Here we compare 11 films with (001) faces in terms of their work function and density of states near the Fermi level. The values were computed with PBEsol, using VASP.

| crystal | crystal structure | film | work function (eV) | DOS within 0.2 eV of the Fermi level (states/eV per atom) |
|---|---|---|---|---|
| Y(001) | fcc | 9.9 Å | 2.7 | 2.05 |
| Rh(001) | fcc | 20.9 Å | 5.2 | 1.37 |
| FeCo2(001) | I4/mmm | 5.3 Å | 4.7 | 1.30 |
| FeCo2Pd2(001) | C2/m | 10.4 Å | 4.8 | 0.96 |
| BaPb(001) | Cmcm | 9.6 Å | 3.0 | 0.94 |
| Co3Se4(001) | C2/m | 15.8 Å | 5.1 | 0.83 |
| Ta3Si5Ge(001) | C2 | 13.2 Å | 4.3 | 0.64 |
| ScGe(001) | Cmcm | 11.2 Å | 3.7 | 0.55 |
| Ta2NbV2C5(001) | Immm | 15.3 Å | 4.2 | 0.54 |
| NiSi(001) | Pnma | 13.8 Å | 4.5 | 0.38 |
| Ti2CN(001) | Pmmn | 18.1 Å | 3.9 | 0.33 |

- Knowing the work function of a crystal here tells us little about its density of states near the Fermi level, since the two do not appear to be related in any clear way.
- A useful split is between the 3 crystals that contain cobalt and the others. The mean work function is 4.9 eV for the former and 3.9 eV for the latter.
- The work function is largest for Rh(001) (5.2 eV) and smallest for Y(001) (2.7 eV).